This table records the density of states near the Fermi level and net spin moment per atom calculated for 7 single layers. GPAW was used with LDA throughout. All crystals were taken in structures that had already been relaxed with PBE+D3(BJ).

| crystal | DOS within 0.2 eV of the Fermi level (states/eV per atom) | net moment per atom (μB) |
|---|---|---|
| NbVSnS6 | 0.54 | 0.1 |
| TiPS3 | 0.60 | 0.1 |
| VPtSe3S | 0.56 | 0.1 |
| VAsBr | 0.96 | 0.2 |
| FeCoO4 | 0.68 | 0.5 |
| MnFeTeSe | 0.77 | 0.9 |
| Fe2AsCl | 0.42 | 1.2 |

Of the crystals in the table, 3 contain iron. Their net spin moment per atom averaged 0.9 μB, whereas the others averaged 0.1 μB. The net spin moment per atom and the density of states near the Fermi level appeared unrelated across the table.